Below are work function, surface energy and band gap of 7 films with (11-20) faces. All values come from r2SCAN calculations run in the unnamed plane-wave code.

\begin{tabular}{lrrrrr}
\hline
crystal & crystal structure & film & work function (eV) & surface energy (J/m²) & band gap (eV) \\
\hline
TaNbC2(11-20) & P-6m2 & 9.3 Å & 4.1 & 2.41 & 0.00 \\
ScInCu(11-20) & P6\_3/mmc & 6.7 Å & 4.3 & 1.48 & 0.00 \\
Hf3N2(11-20) & R-3m & 6.4 Å & 3.2 & 2.69 & 0.00 \\
NiS(11-20) & R3m & 9.4 Å & 5.5 & 0.68 & 0.00 \\
MoC(11-20) & WC type & 7.3 Å & 4.2 & 3.56 & 0.00 \\
Ni2SbAs(11-20) & P-6m2 & 9.4 Å & 4.8 & 1.00 & 0.00 \\
HfMoCN(11-20) & P3m1 & 7.4 Å & 4.1 & 2.75 & 0.00 \\
\hline
\end{tabular}

In most cases a higher surface energy comes with a smaller work function. MoC(11-20) and Hf3N2(11-20) run against this: MoC(11-20) has the higher surface energy (3.56 J/m² against 2.69 J/m²), yet its work function is larger, 4.2 eV against 3.2 eV. Of the entries, 3 contain carbon. Their surface energy averages 2.91 J/m², that of the others 1.46 J/m².